### The elastic constant C44 and formation energy of crystals of space group P4/m

The elastic constant C44 and formation energy of 7 crystals of space group P4/m were computed with PET-OMAD-S. UPET 0.3.1 was used for all runs, and the table shows the results.

\begin{tabular}{lrr}
\hline
crystal & C44 (GPa) & formation energy (eV/atom) \\
\hline
Y4Pd4SiBi & 36 & -0.87 \\
Cs2SnPbI6 & 5 & -1.12 \\
Y4InPd4Bi & 38 & -0.91 \\
SrScB4C4 & 57 & -0.31 \\
SrHfB4C4 & 84 & -0.24 \\
SrZrB4C4 & 86 & -0.29 \\
SrTiB4C4 & 51 & -0.14 \\
\hline
\end{tabular}

Crystals with a higher elastic constant C44 mostly have a higher formation energy as well. Compare SrZrB4C4 with SrTiB4C4. The elastic constant C44 is 86 GPa for SrZrB4C4 and 51 GPa for SrTiB4C4. The formation energy is -0.29 eV/atom for SrZrB4C4 and -0.14 eV/atom for SrTiB4C4, so it is lower for the crystal with the higher elastic constant C44.